The table lists the mean nearest-neighbour distance and work function of 13 films that contain silicon, all calculated with LDA in Quantum ESPRESSO.

```
crystal            crystal structure                     film  mean nearest-neighbour distance (Å)  work function (eV)
LaSi(001)                       Pnma                    5.9 Å                                 2.68               3.130
BaSi2(11-20)                  P6/mmm                    8.1 Å                                 2.70               3.416
Zr2Ti3Si5(010)                     –  10 Å, Zr at the surface                                 2.61               3.512
Ba3Sr2Si10(11-20)                  –  10 Å, Sr at the surface                                 2.70               3.744
TiSi2(001)                      Fddd                   10.6 Å                                 2.49               3.954
TiSi(001)                          –  10 Å, Si at the surface                                 2.43               4.319
Ta2Si(101)                    I4/mcm                    7.7 Å                                 2.55               4.321
SiC(11-20)                      R-3m                    4.6 Å                                 1.63               4.515
WMoSi4(100)                     C2/m                   15.6 Å                                 2.54               4.621
MnCoSi(010)                     Pnma                    7.1 Å                                 2.28               5.022
Pt2SiGe(100)                  Pmn2_1                    7.2 Å                                 2.39               5.076
MnFe2Si(110)                 Heusler                    5.8 Å                                 2.32               5.131
ZnSiAsP(11-20)                   R3m                    5.7 Å                                 2.25               5.468
```

As the work function goes up, the mean nearest-neighbour distance mostly goes down. The trend fails for Pt2SiGe(100) and SiC(11-20). Pt2SiGe(100) leads in work function, 5.076 eV to 4.515 eV, and yet its mean nearest-neighbour distance of 2.39 Å is larger than the 1.63 Å of SiC(11-20). The largest work function belongs to ZnSiAsP(11-20), at 5.468 eV, and the smallest work function to LaSi(001), at 3.130 eV.